## Crystals that contain mercury: shear modulus, elastic constant C12 and mean nearest-neighbour distance

Below are the shear modulus, elastic constant C12 and mean nearest-neighbour distance of 7 crystals that contain mercury. All values come from PBE calculations run in VASP 6.6.1.

```
crystal,shear modulus (GPa),C12 (GPa),mean nearest-neighbour distance (Å)
HgTe (P3_221),7.59,1,2.74
Ag2Hg (P6/mmm),9.42,73,2.83
Hg2Pt (antifluorite),12.17,73,2.83
CuHg (CsCl type),18.77,85,2.80
Lu2HgS4 (spinel),23.53,53,2.62
MgZn2HgO4 (P3m1),29.15,83,2.02
Zr4CuHg (P4/mmm),37.47,51,3.00
```

The highest shear modulus in the table belongs to Zr4CuHg, at 37.47 GPa, and the lowest to HgTe, at 7.59 GPa. Sorting the crystals by shear modulus reveals no clear pattern in the elastic constant C12.